A table of work function and density of states near the Fermi level for films with (001) faces

We calculated the work function and density of states near the Fermi level of 13 films with (001) faces with PBE, using SIESTA. The results are shown in the table below. The crystal structures used here were relaxed beforehand with a different method, PBEsol.

```
crystal           crystal structure                    film  work function (eV)  DOS within 0.2 eV of the Fermi level (states/eV per atom)
HfTaC2(001)                       –  9 Å, Hf at the surface                3.12                                                       0.25
Ag2Au3(001)                    Immm                  21.5 Å                4.01                                                       0.26
NiB(001)                       Cmcm                  10.4 Å                5.08                                                       0.29
NbC(001)                  rock salt                   4.4 Å                3.17                                                       0.32
Hf3C2N(001)                    Immm                  14.6 Å                3.43                                                       0.35
Pd3B(001)                      Pnma                   9.7 Å                4.84                                                       0.39
Nb2CrCN2(001)                  Immm                  18.4 Å                3.11                                                       0.45
LaTiO3(001)                    Pnma                   8.3 Å                2.30                                                       0.46
Mg3Ru2(001)                  P4_132                   5.2 Å                3.39                                                       0.55
Ni2SiGe(001)                 P2_1/m                   5.7 Å                4.15                                                       0.56
Ta2NbSi3Ge3(001)                 C2                   6.7 Å                4.11                                                       0.76
TiPt(001)                      Pmma                   4.8 Å                3.75                                                       0.87
TiSe(001)                      Pnma                   9.3 Å                3.81                                                       1.40
```

The density of states near the Fermi level and the work function show no clear connection in these results.